# Gap between filled and empty levels, defect formation energy and maximum atomic spin moment in point defects in crystals that contain fluorine

The following table contains the gap between filled and empty levels, defect formation energy and maximum atomic spin moment of 7 point defects in crystals that contain fluorine. None of the values are measured. They were obtained from calculations with PBEsol in VASP.

```
crystal   crystal structure                                              defect  gap between filled and empty levels (eV)  defect formation energy (eV)  max. spin moment of an atom (μB)
CsKF2                P4/mmm  F vacancy (next to 4 Cs and 2 K), cell of 31 atoms                                     0.000                           6.0                             0.020
RbKMg2F6             P4/mmm           F vacancy (site 1 of 3), cell of 29 atoms                                     0.561                           6.8                             0.041
Y3SiF5                P-62m                         Y vacancy, cell of 26 atoms                                     0.000                           2.0                             0.086
NaBiF6                Fm-3m                        Bi vacancy, cell of 31 atoms                                     0.024                          16.6                             0.753
Na2CuF4              P2_1/c                    O interstitial, cell of 29 atoms                                     0.000                           1.7                             0.823
Mg3NiF8                P2/m           F vacancy (site 1 of 4), cell of 23 atoms                                     0.000                           6.3                             1.407
Li2MnF6            P4_2/mnm                        Li vacancy, cell of 35 atoms                                     0.000                           6.1                             2.616
```

In this set, the Bi vacancy in NaBiF6 stands at the top in defect formation energy, with 16.6 eV, and the O interstitial in Na2CuF4 at the bottom, with 1.7 eV. Crystals with a larger gap between filled and empty levels tend to have a higher defect formation energy as well, although the relation is not strict. The comparison of the F vacancy in RbKMg2F6 with the Bi vacancy in NaBiF6 runs against this pattern. Although the F vacancy in RbKMg2F6 has a larger gap between filled and empty levels (0.561 eV versus 0.024 eV), its defect formation energy of 6.8 eV is lower than that of the Bi vacancy in NaBiF6 (16.6 eV). Each defect is taken to be neutral, and its energy is computed for atoms exchanged with the pure elements.